**Results for crystals that contain indium: minimum direct gap, volume per atom and formation energy**

Below are calculated minimum direct gap, volume per atom and formation energy for 16 crystals that contain indium. The values come from PBEsol calculations run in VASP 6.6.1. Unlike the other columns, the mean atomic mass does not come from the calculations but from the formula.

```
crystal             mean atomic mass (u)  minimum direct gap (eV)  volume per atom (Å³)  formation energy (eV/atom)
Al3InSb4 (I-42m)                      85                    0.980                  30.5                      -0.101
GaIn3As2P2 (P-4m2)                    78                    0.168                  25.4                      -0.216
Al2In4SbP5 (Pm)                       66                    0.266                  24.9                      -0.253
AlIn3P4 (R3m)                         62                    0.991                  24.1                      -0.276
Ga5InAs6 (Pmm2)                       76                    0.151                  23.6                      -0.287
InAgBr2 (R3m)                         96                    1.752                  35.3                      -0.467
Al4GaInP6 (P3m1)                      40                    1.417                  21.2                      -0.467
In2CdSe4 (spinel)                     94                    0.274                  26.3                      -0.524
Sc3In5N8 (P-4)                        51                    1.458                  15.0                      -0.651
Sc3Al3InN7 (I4mm)                     31                    0.286                  10.3                      -1.347
Sc5AlIn2N8 (P2)                       37                    1.273                  11.2                      -1.373
Y2Sc2InN5 (Cm)                        45                    1.404                  12.8                      -1.508
Sc5AlInN7 (Cm)                        33                    1.060                  11.0                      -1.603
LiInSnO4 (Pmc2_1)                     43                    0.339                  11.7                      -1.665
In2CdF4 (I4/mmm)                      60                    2.559                  18.4                      -1.762
Al3InO6 (Pc)                          29                    3.582                   9.2                      -2.679
```

The largest volume per atom belongs to InAgBr2 and the smallest volume per atom to Al3InO6. Across the table, mean atomic mass and volume per atom largely rise together. Sc3In5N8 and Al4GaInP6 do not follow this: Sc3In5N8 has the higher mean atomic mass (51 u against 40 u), but its volume per atom is smaller (15.0 Å³ against 21.2 Å³). Averaged over the 5 crystals that contain scandium, the volume per atom is 12.1 Å³, against 22.8 Å³ for the rest.